Formation energy and maximum atomic spin moment for a set of crystals of space group C2

The values in the table come from PBE+U calculations in VASP 6.6.1 and give the formation energy and maximum atomic spin moment of 6 crystals of space group C2. The mean atomic mass in the table is not a result of the calculations but follows from the formula.

```
crystal       mean atomic mass (u)  formation energy (eV/atom)  max. spin moment of an atom (μB)
Fe8Ni3CuO16                  33.66                       -1.50                              4.28
V2CoCu3O6                    37.29                       -1.63                              2.70
Ni2Sn3O8                     46.27                       -1.64                              1.77
Li5Mn5Ni2O12                 25.78                       -1.99                              4.47
CaFe2Si4O12                  24.01                       -2.88                              4.35
BaMnCoF7                     38.42                       -3.09                              3.84
```

Li5Mn5Ni2O12 has the largest maximum atomic spin moment in the table, 4.47 μB, and Ni2Sn3O8 has the smallest, 1.77 μB. In most cases, a crystal with a larger maximum atomic spin moment has a lower mean atomic mass. The tendency does not hold for Li5Mn5Ni2O12 and CaFe2Si4O12. With 4.47 μB against 4.35 μB, Li5Mn5Ni2O12 has the larger maximum atomic spin moment, yet its mean atomic mass is higher: 25.78 u against 24.01 u. These results say nothing about whether each crystal can actually be synthesised. Some exist only as computed structures.